**Crystals of space group P2: computed volume per atom and band gap**

The table below lists the volume per atom and band gap of 10 crystals of space group P2, all calculated with PBE in VASP.

| crystal | volume per atom (Å³) | band gap (eV) |
|---|---|---|
| SiSnS4 | 25.79 | 1.549 |
| ZrHfGe2S8 | 26.21 | 1.195 |
| HfSiO4 | 18.51 | 4.793 |
| Ge5Sn3Sb4 | 25.05 | 0.000 |
| AlCuW2O8 | 10.71 | 0.720 |
| LuYTa2O8 | 12.47 | 4.146 |
| SiGeSnPbO8 | 10.95 | 0.490 |
| InCu3O2 | 16.16 | 0.000 |
| Zr2TiMoSi8 | 15.20 | 0.000 |
| AlCuMo2O8 | 10.59 | 0.573 |

ZrHfGe2S8 has the largest volume per atom in the table, 26.21 Å³, and AlCuMo2O8 the smallest volume per atom, 10.59 Å³. Judging from these values, volume per atom and band gap are not related in any evident manner. Band gaps calculated with PBE are usually smaller than measured ones. Calculations of this kind do not show whether all of these crystals can be made, and some of them exist only on paper.